The table below lists volume per atom, density and band gap for 8 crystals of space group P1 that contain lead, calculated with PBE in VASP 6.6.1.

```
crystal      volume per atom (Å³)  density (g/cm³)  band gap (eV)
PbBiCl5                        34              4.1           3.24
Pb4TeSe3                       32              7.7           0.53
SnPb2S3                        27              6.5           0.59
Si5Pb11C4                      26              8.0           0.37
In8Ag5Pb2Sb                    26              8.1           0.00
TaPb                           23             13.9           0.00
Cu2PbS4                        23              4.9           0.00
PbB4                           16              5.3           0.00
```

Sorting by band gap roughly sorts by volume per atom as well, with a larger band gap usually meaning a larger volume per atom. SnPb2S3 and Pb4TeSe3 do not fit the tendency. The band gap of SnPb2S3 is larger (0.59 eV against 0.53 eV), while its volume per atom is smaller (27 Å³ against 32 Å³).